## Crystals that contain sodium: transverse speed of sound, density and bulk modulus

Below are calculated transverse speed of sound, density and bulk modulus for 20 crystals that contain sodium. The values come from SevenNet-l3i5 calculations run in SevenNet. Unlike the other columns, the mean atomic mass does not come from the calculations but from the formula.

```
crystal             transverse speed of sound (km/s)  density (g/cm³)  mean atomic mass (u)  bulk modulus (GPa)
NaAuO (Cmme)                                   0.959              6.7                  78.7                41.4
BaNa4SrCd2Sb4 (Pm)                             1.189              4.6                  85.7                25.7
NaAgSe (P4/mmm)                                1.415              4.8                  69.9                36.6
Na2AlIn (F-43m)                                1.593              3.3                  46.9                28.8
Ba3Na3Bi2P (P-6)                               1.689              4.9                 103.3                28.7
NaLiY2Te4 (Cm)                                 1.694              4.9                  89.8                23.4
NaInS2 (Pna2_1)                                1.839              3.0                  50.5                31.0
Na2TeO4 (Fddd)                                 1.918              3.5                  33.9                28.6
Na3CaYSe4 (P-43m)                              1.940              3.0                  57.1                31.6
Na4MgCdCl8 (P2/m)                              1.990              2.6                  36.6                23.7
Na7InO4 (Cmmm)                                 2.120              2.7                  28.3                27.3
NaTaP2 (R-3m)                                  2.216              5.7                  66.5                68.8
NaZr2BiO6 (C2/m)                               2.402              5.0                  51.0                40.6
Na2TaNbO6 (Pm)                                 2.522              5.4                  41.6               150.6
Na2HCl (R-3m)                                  2.626              1.8                  20.6                22.6
Na2LiRh3O6 (C2/m)                              2.868              5.8                  38.1               131.2
Na2CrO2 (Immm)                                 2.979              3.1                  26.0                54.3
Na3Sc3Ga2N6 (P-6)                              3.432              3.7                  30.5                80.0
Na3Ta2SbO9 (P-3m1)                             4.093              6.2                  46.4               186.4
NaLiB2C2 (P-6m2)                               6.492              2.4                  12.6               140.3
```

Crystals with a higher transverse speed of sound tend to have a lower mean atomic mass. Compare Na3Ta2SbO9 and Na7InO4: transverse speed of sound 4.093 km/s and 2.120 km/s, mean atomic mass 46.4 u and 28.3 u. Despite the higher transverse speed of sound, Na3Ta2SbO9 has the higher mean atomic mass. NaZr2BiO6 and Na2TeO4 also depart from the trend. The transverse speed of sound of NaZr2BiO6 is higher, 2.402 km/s compared with 1.918 km/s, but its mean atomic mass of 51.0 u is higher than the 33.9 u of Na2TeO4. The highest transverse speed of sound belongs to NaLiB2C2 and the lowest transverse speed of sound to NaAuO. Of the entries, 3 contain lithium. Their mean transverse speed of sound is 3.685 km/s, compared with 2.172 km/s for the remainder.